Films with (001) faces that contain silicon: calculated electron affinity and minimum direct gap

Calculated values of the electron affinity and minimum direct gap are reported here for 8 films with (001) faces that contain silicon. All calculations were carried out in VASP 6.6.1 at the SCAN level. Before the values were calculated, the structures were relaxed with PBE.

```
crystal         crystal structure                    film  electron affinity (eV)  minimum direct gap (eV)
SiO2(001)                       –   9 Å, O at the surface                   4.494                     4.02
Si5S2O8(001)                    –   9 Å, S at the surface                   4.123                     3.30
Si5Se2O8(001)                   –  9 Å, Se at the surface                   3.971                     2.84
Si5Te2O8(001)                   –  9 Å, Te at the surface                   4.054                     1.94
SiGeO4(001)                P2_1/c                   4.7 Å                   5.809                     1.94
Si(001)                   diamond         9.6 Å, H-capped                   3.750                     1.59
Si2Ge3O10(001)                  –  7 Å, Si at the surface                   7.000                     1.05
SiGe(001)                    Pmma        22.4 Å, H-capped                   3.814                     0.91
```

For SiO2(001) a minimum direct gap of 4.02 eV was obtained, the largest in the set, and for SiGe(001) one of 0.91 eV, the smallest. The values show no evident connection between the minimum direct gap and the electron affinity. Among the crystals, 3 contain germanium. Their mean minimum direct gap is 1.30 eV, against 2.74 eV for the remainder.